**Crystals of space group I4/mmm: density of states near the Fermi level and maximum atomic spin moment**

I ran LDA calculations in SIESTA 5.4.2 on 9 crystals of space group I4/mmm to get their density of states near the Fermi level and maximum atomic spin moment. The table gives the results. Mean atomic masses follow from the formulas and are given here only for comparison.

| crystal | DOS within 0.2 eV of the Fermi level (states/eV per atom) | mean atomic mass (u) | max. spin moment of an atom (μB) |
|---|---|---|---|
| Sr2RhO4 | 0.62 | 49 | 0.000 |
| Hf2Ru3N5 | 0.73 | 73 | 0.365 |
| Mn2TlS2 | 0.86 | 76 | 0.481 |
| TlCo2S2 | 0.80 | 77 | 0.617 |
| Sr2CrO4 | 0.35 | 42 | 1.558 |
| Fe4Co | 0.94 | 56 | 2.438 |
| SrFePbBi | 1.21 | 140 | 2.453 |
| BaMnPb2 | 0.77 | 152 | 3.624 |
| MnAu2 | 0.31 | 150 | 3.704 |

Where the mean atomic mass is higher, the maximum atomic spin moment tends to be larger too, with some exceptions. An exception I find is Hf2Ru3N5, whose mean atomic mass (73 u) is higher than that of Sr2CrO4 (42 u) while its maximum atomic spin moment (0.365 μB) is smaller than that of Sr2CrO4 (1.558 μB). Another case that does not fit is Mn2TlS2 compared with Fe4Co. The mean atomic mass of Mn2TlS2 is higher (76 u for Mn2TlS2, 56 u for Fe4Co), while its maximum atomic spin moment is smaller (0.481 μB for Mn2TlS2, 2.438 μB for Fe4Co). The 3 crystals that contain manganese have a mean maximum atomic spin moment of 2.603 μB, the others one of 1.238 μB. The largest maximum atomic spin moment here belongs to MnAu2, at 3.704 μB. At the other end is Sr2RhO4, with 0.000 μB.